The table lists maximum atomic spin moment and maximum gap near the Fermi level for 6 point defects in crystals that contain oxygen, calculated at the PBEsol+D3 level with GPAW. The crystal structures were relaxed beforehand with r2SCAN.

```
crystal     crystal structure                                        defect  max. spin moment of an atom (μB)  max. gap near the Fermi level (eV)
ZnO               zinc blende                                        3.7% N                              0.14                                 0.4
MgO                 rock salt              H interstitial, cell of 33 atoms                              0.19                                 2.3
GaHO2                  Pmn2_1                    Mg-doped, cell of 32 atoms                              0.14                                 3.4
Li2O                     R-3m  25% N, +2% biaxial strain in the (111) plane                              0.27                                 3.7
Ge3Sb2O9                    –             Al-doped, sheet, cell of 28 atoms                              0.16                                 3.8
Li3AlGa2O6               C2/m    Li vacancy (site 2 of 2), cell of 35 atoms                              0.07                                 4.5
```

In this set, maximum atomic spin moments and maximum gaps near the Fermi level vary without any clear connection. Among these crystals, the largest maximum gap near the Fermi level belongs to the Li vacancy in Li3AlGa2O6 and the smallest maximum gap near the Fermi level to ZnO with 3.7% N.